Calculations with r2SCAN+D3(BJ) in the unnamed code yield the static permittivity, effective electron mass and electronic permittivity for 6 crystals that contain germanium. These values make up the table.

| crystal | static relative permittivity | electron mass (mₑ) | electronic relative permittivity |
|---|---|---|---|
| Mg2GeSnO6 (C2/m) | 17.2 | 0.30 | 3.7 |
| Ca2SiGeN4 (I-4) | 14.1 | 0.37 | 4.9 |
| HfGe5N8 (I-4) | 15.2 | 0.24 | 5.6 |
| ZnGeP2 (I-42d) | 12.0 | 0.35 | 10.5 |
| Sr2SiGeO6 (Fm-3m) | 18.4 | 0.27 | 3.9 |
| Ge3N4 (P6_3/m) | 9.3 | 0.26 | 4.7 |

Sorting the crystals by static permittivity leaves their effective electron masses without a recognizable pattern. The effective electron mass ranges from 0.24 mₑ for HfGe5N8 to 0.37 mₑ for Ca2SiGeN4.